### Calculated band gap, volume per atom and formation energy of crystals of space group I4/m

I ran r2SCAN+D3(BJ) calculations in the unnamed code for 14 crystals of space group I4/m, and the table gives the resulting band gap, volume per atom and formation energy. Unlike the other columns, the mean atomic mass is taken from the formula rather than from any calculation.

```
crystal    band gap (eV)  volume per atom (Å³)  mean atomic mass (u)  formation energy (eV/atom)
NbH5                0.00                 5.939                 16.32                        0.57
Sc2ZnSiO6           2.47                 9.588                 27.94                       -2.90
ZnAl2SiO6           2.57                10.026                 24.34                       -2.15
ZnGa2SiO6           1.45                10.121                 32.89                       -1.76
ZnIn2SiO6           1.24                10.194                 41.91                       -1.92
Ca2ZrTiO6           3.39                12.035                 31.52                       -3.52
Sr2MgMoO6           2.58                12.164                 39.15                       -2.95
Sr2ZnMoO6           2.49                12.280                 43.26                       -2.63
Sr2HfSnO6           5.05                13.350                 56.84                       -3.13
Sr2CaMoO6           2.71                13.612                 40.73                       -2.97
Sr4CaO5             3.86                16.303                 47.06                       -3.08
NbCl5               1.96                26.214                 45.03                       -1.45
NbBr5               1.28                30.943                 82.07                       -1.13
Sr5TeSe4            2.49                31.659                 88.16                       -2.32
```

There is a general tendency for the formation energy to be lower in crystals whose band gap is larger, with some departures. This does not hold for ZnAl2SiO6 and Sc2ZnSiO6. Although the band gap of ZnAl2SiO6 is larger (2.57 eV compared with 2.47 eV), its formation energy is higher (-2.15 eV/atom compared with -2.90 eV/atom). The 3 crystals that contain niobium have a mean band gap of 1.08 eV, against 2.75 eV for the others. Going down the group in the series ZnAl2SiO6 2.57 eV, ZnGa2SiO6 1.45 eV, ZnIn2SiO6 1.24 eV, the band gap decreases at every step.